We report here the lattice parameter a and band gap of 9 crystals with the half-Heusler structure that contain tin. Each value comes from an SCAN calculation run in VASP 6.6.1.

```
crystal	a (Å)	band gap (eV)
ThPtSn	6.7464	0.81
ThPdSn	6.7445	0.54
TiNiSn	5.8753	0.52
ThNiSn	6.5295	0.43
LuAuSn	6.5404	0.27
LiInSn	6.6832	0.00
LiMgSn	6.3803	0.00
MgAuSn	6.3722	0.00
KInSn	7.3703	0.00
```

The series ThNiSn 0.43 eV, ThPdSn 0.54 eV, ThPtSn 0.81 eV replaces one element by the next one down the same group, and the band gap increases with every step. The band gap does not follow the lattice parameter a in any evident way for this set of crystals. Crystals that contain thorium, of which there are 3, show a mean band gap of 0.59 eV, while the other crystals average 0.13 eV.